## Minimum direct gaps of crystals that contain sulfur

Here we have 6 crystals that contain sulfur, and the table gives their minimum direct gaps as we calculate them with PBE in Quantum ESPRESSO 7.5. We don't relax the structures in these runs. That step uses PBEsol, a different method, and happens first. Unlike the other columns, the mean atomic mass follows from the formula rather than from the calculations.

| crystal | structure | mean atomic mass (u) | minimum direct gap (eV) |
|---|---|---|---|
| KYS2 | R-3m | 48.0 | 2.984 |
| RbYSO | Pmm2 | 55.6 | 1.538 |
| LuTlS2 | R-3m | 110.9 | 2.496 |
| Mg2SeS | P-4m2 | 39.9 | 2.845 |
| Pb2SeS | R-3m | 131.4 | 0.270 |
| Ba3GeS4 | Pm-3m | 76.6 | 1.372 |

When the minimum direct gap goes up, the mean atomic mass mostly goes down. Compare KYS2 with Mg2SeS. With 2.984 eV against 2.845 eV, KYS2 has the larger minimum direct gap, yet its mean atomic mass of 48.0 u comes out higher than the 39.9 u we find for Mg2SeS. Of all these crystals, Pb2SeS shows the smallest minimum direct gap at 0.270 eV, while KYS2 reaches 2.984 eV, the largest minimum direct gap here.